The effective hole mass and band gap given below for 6 crystals that contain yttrium were obtained from LDA calculations performed with FLEUR. Prior to these calculations, the geometries were optimised with PBEsol. The mean atomic mass requires no calculation, being determined by the composition of each crystal.

| crystal | structure | hole mass (mₑ) | mean atomic mass (u) | band gap (eV) |
|---|---|---|---|---|
| Y2ScInN4 | R3m | 0.426 | 49.20 | 0.76 |
| Y4TeSeO4 | Cmmm | 0.477 | 62.62 | 1.54 |
| LaYS3 | P3m1 | 0.405 | 64.80 | 1.99 |
| YTaO4 | P-4m2 | 1.326 | 55.64 | 2.30 |
| LiYO2 | P6_3/mmc | 1.302 | 31.96 | 3.33 |
| YGaO3 | R3c | 2.370 | 41.33 | 3.76 |

There is a broad tendency for the effective hole mass to increase with the band gap: entries with a larger band gap mostly show a larger effective hole mass. The trend does not hold for LaYS3 and Y2ScInN4. The band gap is larger for LaYS3 (1.99 eV) than for Y2ScInN4 (0.76 eV), but the effective hole mass of LaYS3, 0.405 mₑ, is smaller than the 0.426 mₑ of Y2ScInN4. The effective hole mass ranges from 0.405 mₑ for LaYS3 to 2.370 mₑ for YGaO3. The band gaps reported here, obtained with LDA, are likely to be somewhat smaller than the measured values.